Results for crystals of two elements: effective hole mass, electronic permittivity and minimum optical phonon frequency

Calculated values of effective hole mass, electronic permittivity and minimum optical phonon frequency are reported here for 14 crystals of two elements. All calculations used PBE as implemented in Quantum ESPRESSO.

| crystal | hole mass (mₑ) | electronic relative permittivity | min. optical phonon at Γ (cm⁻¹) |
|---|---|---|---|
| NaO (Immm) | 2.9 | 2.39 | 174 |
| CdF2 (fluorite) | 2.8 | 2.85 | 196 |
| MgCl2 (rutile) | 1.6 | 2.99 | 28 |
| LiO (P6_3/mmc) | 3.1 | 3.14 | 123 |
| BaO2 (I4/mmm) | 3.0 | 3.52 | 133 |
| SrH2 (fluorite) | 0.4 | 3.59 | 593 |
| MgH2 (Pbcn) | 1.2 | 4.07 | 176 |
| Lu2O3 (P-3m1) | 0.8 | 4.25 | 100 |
| Na2Te (antifluorite) | 0.6 | 4.33 | 130 |
| Y2O3 (P-3m1) | 0.9 | 4.41 | 133 |
| BN (wurtzite) | 0.7 | 4.61 | 472 |
| Li2Te (antifluorite) | 0.5 | 4.97 | 246 |
| MgTe (wurtzite) | 0.5 | 5.54 | 40 |
| Li3Sb (P6_3/mmc) | 0.4 | 8.27 | 55 |

Of all entries, Li3Sb shows the highest electronic permittivity (8.27) and NaO the lowest (2.39). Crystals with a larger effective hole mass tend to have a lower electronic permittivity. BN and SrH2 do not follow this tendency. BN has the larger effective hole mass (0.7 mₑ against 0.4 mₑ), but its electronic permittivity is higher (4.61 against 3.59). Of the crystals listed, 3 contain lithium. Their mean electronic permittivity is 5.46, against 3.87 for the others.